Below are 16 crystals that contain iodine. Their volume per atom and effective electron mass were calculated with r2SCAN+D3(BJ). The program was VASP. Unlike the other values, the mean atomic mass is fixed by the formula.

```
crystal    structure  volume per atom (Å³)  electron mass (mₑ)  mean atomic mass (u)
BiIO            Pnma                 25.60               0.489                 117.3
Be4IBr6Cl         Pm                 27.12               0.549                  56.5
SbAsS2I2      Pmc2_1                 28.91               0.320                  85.8
Be4I5Br3          P1                 32.03               0.870                  75.9
CrI2            P2_1                 33.31               1.201                 101.9
CdI2          P6_3mc                 36.14               0.469                 122.1
SbTeI         P2_1/c                 37.85               0.225                 125.4
AsI3             R-3                 38.57               0.693                 113.9
TeI             C2/m                 39.15               0.320                 127.2
PI3              R-3                 39.60               0.789                 102.9
HgI2          Cmc2_1                 40.34               0.796                 151.5
BiI             C2/m                 40.88               0.202                 167.9
SeI2          rutile                 41.96               0.501                 110.9
SbI3            P6_3                 43.54               0.493                 125.6
BiI3             R-3                 43.56               0.577                 147.4
TeI2          rutile                 49.03               0.564                 127.1
```

As a rule, a larger volume per atom goes with a higher mean atomic mass in this table. Compare CrI2 with BiIO. CrI2 has a volume per atom of 33.31 Å³, BiIO one of 25.60 Å³. Still, CrI2 has a lower mean atomic mass, with 101.9 u against 117.3 u. PI3 and CdI2 are another exception. PI3 has the larger volume per atom, with 39.60 Å³ against 36.14 Å³. Yet its mean atomic mass of 102.9 u is lower than that of CdI2, which is 122.1 u. 3 crystals in the table contain tellurium. Their mean volume per atom is 42.01 Å³. The mean for the others is 36.27 Å³.